Here we have 9 crystals of space group R-3m. For each one, the formation energy, lattice parameter c, density and mean nearest-neighbour distance were calculated with revPBE in VASP 6.6.1.

```
crystal     formation energy (eV/atom)  c (Å)  density (g/cm³)  mean nearest-neighbour distance (Å)
Zr2SiC                         -0.7427  20.15              5.6                                2.456
Zr3Si3N8                       -0.8177  15.34              5.0                                1.993
V2SiC                          -0.4488  19.21              5.0                                2.183
W2SiC                           0.1059  20.26             13.0                                2.281
Nb2SiC                         -0.4010  19.60              6.4                                2.347
ZrSi3Ge2N8                     -0.3967  14.58              5.1                                1.923
Si3Pb3N8                        0.5970  15.46              8.0                                1.941
Zr2Si3GeN8                     -0.6081  14.74              5.0                                1.971
Ta2SiC                         -0.3789  19.88             11.7                                2.336
```

In the table, W2SiC has the largest lattice parameter c. That value is 20.26 Å. At the other end sits ZrSi3Ge2N8, with 14.58 Å. Put the lattice parameter c next to the mean nearest-neighbour distance. Where the lattice parameter c is larger, the mean nearest-neighbour distance is mostly larger as well. Not every pair follows this. For W2SiC, the lattice parameter c is 20.26 Å, above the 19.60 Å of Nb2SiC. But the mean nearest-neighbour distance of W2SiC is 2.281 Å, which is smaller than the 2.347 Å of Nb2SiC. revPBE usually gives volumes slightly larger than measured. So its densities come out slightly too low.